## Results for crystals of space group P3m1: Young's modulus, volume per atom and Poisson's ratio

Calculations with Stillinger-Weber, carried out in LAMMPS, gave the Young's modulus, volume per atom and Poisson's ratio of 18 crystals of space group P3m1 shown in the table. The mean atomic mass in the table was obtained from the chemical formula and was not a result of the calculations.

| crystal | mean atomic mass (u) | Young's modulus (GPa) | volume per atom (Å³) | Poisson's ratio |
|---|---|---|---|---|
| Zn4TeS3 | 60.66 | 96.7 | 22.195 | 0.349 |
| Zn6TeSe2S3 | 64.50 | 94.9 | 22.499 | 0.332 |
| Zn3Cd3Se2S4 | 68.30 | 94.6 | 23.170 | 0.276 |
| ZnCd2HgSe2S2 | 89.11 | 83.9 | 25.084 | 0.278 |
| Zn3Cd3Se5S | 80.02 | 83.0 | 24.663 | 0.280 |
| Cd4TeS3 | 84.18 | 82.7 | 26.872 | 0.255 |
| Cd7HgTe2S6 | 89.69 | 78.6 | 26.905 | 0.270 |
| ZnCdSe2 | 83.93 | 77.4 | 25.079 | 0.286 |
| Zn2CdSe3 | 80.01 | 76.9 | 24.301 | 0.293 |
| Cd2Hg2SeS3 | 100.14 | 76.8 | 25.699 | 0.288 |
| ZnHgS2 | 82.52 | 76.1 | 22.314 | 0.354 |
| Zn5Hg3SeS7 | 77.00 | 76.0 | 22.066 | 0.349 |
| CdHgSeS | 106.01 | 73.2 | 26.430 | 0.287 |
| Zn4Hg2SeS5 | 75.16 | 68.7 | 21.831 | 0.359 |
| Cd4Hg2TeSe5 | 114.44 | 62.8 | 28.712 | 0.291 |
| Zn2CdTe2Se | 96.22 | 61.9 | 28.042 | 0.314 |
| Cd3HgTe2S2 | 107.14 | 60.9 | 29.068 | 0.290 |
| ZnHg2Te3 | 141.56 | 43.4 | 31.768 | 0.344 |

A tendency was seen for the mean atomic mass to be lower in crystals with a higher Young's modulus. Compared with Zn4Hg2SeS5, ZnCd2HgSe2S2 had a higher Young's modulus (83.9 GPa against 68.7 GPa) but a higher mean atomic mass (89.11 u against 75.16 u), contrary to the trend.

Averaged over the 13 crystals that contain sulfur, the Young's modulus was 80.5 GPa, whereas the average over the rest was 64.5 GPa. Among these crystals, the Young's modulus reached its maximum of 96.7 GPa for Zn4TeS3 and its minimum of 43.4 GPa for ZnHg2Te3.